Below are calculated values of the density of states near the Fermi level and work function for 14 films with (010) faces, obtained with PBE in VASP.

```
crystal	crystal structure	film	DOS within 0.2 eV of the Fermi level (states/eV per atom)	work function (eV)
TaNbN2(010)	–	12 Å, N at the surface	0.42	3.9
ZrHf4N5(010)	Immm	9.1 Å	0.43	2.2
ZrHfTiN3(010)	Imm2	9.0 Å	0.47	2.3
CoNiSiGe(010)	P2_1/m	9.7 Å	0.50	4.6
BeAlInNi3(010)	–	12 Å, In at the surface	0.55	3.9
Hf2TaNbC4(010)	C2/m	4.8 Å	0.56	3.8
CaZrGa2Pb2(010)	Amm2	6.5 Å	0.59	3.9
BaAu2PbO4(010)	C2/m	5.7 Å	0.60	4.6
Ca2ZnSn(010)	Amm2	8.7 Å	0.70	3.1
Te(010)	–	9 Å, Te at the surface	0.70	4.8
TiNbO4(010)	Cmmm	6.8 Å	0.70	4.2
TaNb3Ru4(010)	Cmmm	18.0 Å	0.88	4.4
NbW2Mo3(010)	Amm2	6.8 Å	0.93	4.7
CuAgS2(010)	P2_1/c	4.7 Å	0.98	5.9
```

The work function is largest for CuAgS2(010) (5.9 eV) and smallest for ZrHf4N5(010) (2.2 eV). There is a general tendency for the work function to be larger where the density of states near the Fermi level is higher. A counterexample is Ca2ZnSn(010), whose density of states near the Fermi level (0.70 states/eV per atom) is higher than that of CoNiSiGe(010) (0.50 states/eV per atom) but whose work function (3.1 eV) is smaller than the value for CoNiSiGe(010) (4.6 eV). Averaged over the 3 crystals that contain hafnium, the work function is 2.8 eV, whereas the remaining crystals average 4.4 eV.